## Table of minimum direct gap and width of the top valence band for crystals of space group Fm-3m

Calculations with PBEsol in the unnamed code gave the minimum direct gap and width of the top valence band shown below for 6 crystals of space group Fm-3m.

\begin{tabular}{lrr}
\hline
crystal & minimum direct gap (eV) & top valence band width (eV) \\
\hline
Rb3P & 0.9 & 0.37 \\
Cs2MnCl6 & 1.5 & 0.26 \\
Cs2NaInH6 & 1.6 & 0.57 \\
Mg2Si & 1.9 & 2.71 \\
Cs2AgBiBr6 & 2.2 & 1.27 \\
Be2C & 4.1 & 5.96 \\
\hline
\end{tabular}

The extremes of width of the top valence band are 5.96 eV for Be2C and 0.26 eV for Cs2MnCl6. The width of the top valence band and the minimum direct gap tend to rise together. Where the width of the top valence band is larger, the minimum direct gap is mostly larger. The tendency does not hold for Rb3P and Cs2MnCl6. Although Rb3P has the larger width of the top valence band, 0.37 eV against 0.26 eV, its minimum direct gap of 0.9 eV is smaller than the 1.5 eV of Cs2MnCl6. For the 3 crystals that contain caesium, the mean width of the top valence band is 0.70 eV, compared with 3.01 eV for the others.